For this table we took 13 crystals of space group P4/mmm and ran r2SCAN calculations in the unnamed code to get their degree of spin polarisation near the Fermi level and net spin moment per atom. Before any of this, the crystal structures had been relaxed with PBE. Unlike the other columns, the mean atomic mass needed no calculation, since the formula fixed it.

```
crystal    degree of spin polarisation (%)  mean atomic mass (u)  net moment per atom (μB)
Mn6AlAuC2                            10.45                  57.8                       1.7
Mn6InAuC2                            11.51                  66.5                       2.0
Mn6GaAuC2                            22.90                  62.0                       1.8
FeCoPd2                              44.16                  81.9                       1.5
Fe5Co2Pd3                            45.26                  71.6                       2.0
FeCoNi2                              58.51                  58.0                       1.5
Fe5Co2Ni3                            65.16                  57.3                       2.0
Ti2GaCuO6                            66.40                  32.5                       0.0
Sr2ZrRuO6                            90.17                  46.4                       0.2
CsYCr2O6                            100.00                  42.2                       0.4
RbYCr2O6                            100.00                  37.4                       0.4
RbYV2O6                             100.00                  37.2                       0.2
Sr2ZrVO6                            100.00                  41.3                       0.1
```

On the whole, net spin moment per atom and mean atomic mass moved together here. Where the net spin moment per atom was larger, the mean atomic mass was mostly higher. Take Fe5Co2Ni3 and FeCoPd2. Fe5Co2Ni3 had a larger net spin moment per atom (2.0 μB vs. 1.5 μB) but a lower mean atomic mass (57.3 u vs. 81.9 u), which went against the trend. Going down the group in the series Mn6AlAuC2 1.7 μB, Mn6GaAuC2 1.8 μB, Mn6InAuC2 2.0 μB, the net spin moment per atom rose at every step.